# A table of minimum direct gaps for crystals that contain tellurium

For 6 crystals that contain tellurium, the minimum direct gaps were calculated with OFR2 using VASP 6.6.1, and the results are given below. The crystal structures had been relaxed with r2SCAN+rVV10 before these calculations. The mean atomic mass is taken from the formula, so it is not an output of the calculations.

| crystal | minimum direct gap (eV) | mean atomic mass (u) |
|---|---|---|
| Bi2Te2Se (R-3m) | 0.42 | 150.43 |
| SnSb2Te4 (R-3m) | 0.32 | 124.66 |
| GeSb4Te6S (P-3m1) | 0.31 | 113.11 |
| As2Te2Se (R-3m) | 0.57 | 96.80 |
| Ge2TeSe (Pmc2_1) | 0.81 | 87.96 |
| Sc2Te2Se (R-3m) | 1.19 | 84.82 |

Among these crystals, the minimum direct gap is largest for Sc2Te2Se (1.19 eV) and smallest for GeSb4Te6S (0.31 eV). As a tendency, the mean atomic mass decreases as the minimum direct gap increases, so crystals with a larger minimum direct gap mostly show a lower mean atomic mass. Compared with GeSb4Te6S, Bi2Te2Se has a larger minimum direct gap (0.42 eV against 0.31 eV) but a higher mean atomic mass (150.43 u against 113.11 u), which runs against the trend.